We calculated the densities of states near the Fermi level of 15 crystals that contain strontium with PBE, using FLEUR, and the results are listed below. The crystal structures had been relaxed with PBEsol before these calculations. The mean atomic mass column is not computed by the method. It is fixed by the formula of each crystal.

```
crystal,structure,DOS within 0.2 eV of the Fermi level (states/eV per atom),mean atomic mass (u)
SrAl2Ge2,P-3m1,0.114,57.37
SrIn2,P6_3/mmc,0.145,105.75
SrZnCuGe2,I-4m2,0.232,72.36
SrCuPt,Imma,0.262,115.42
SrTl2,P6_3/mmc,0.270,165.46
BaSrSi4,P2/m,0.273,56.22
Sr2FeCoO6,P4/mmm,0.346,38.60
SrPd2Sb2,I4/mmm,0.373,108.80
SrZn5,P6/mmm,0.374,69.09
Sr2AlCdHg4,R-3m,0.438,139.62
SrRuO3,P4/mbm,0.454,47.34
SrFeO2,P4/mmm,0.467,43.87
Sr2CdHg4Sn,R-3m,0.493,151.09
Sr5AlHg4,P4/mmm,0.623,126.74
SrMnPt,Imma,0.763,112.55
```

Knowing the mean atomic mass of one of these crystals tells you little about its density of states near the Fermi level. The mean density of states near the Fermi level is 0.518 states/eV per atom for the 3 crystals that contain mercury and 0.339 states/eV per atom for all others. SrMnPt comes out on top in density of states near the Fermi level, at 0.763 states/eV per atom, while SrAl2Ge2 sits at the bottom with 0.114 states/eV per atom.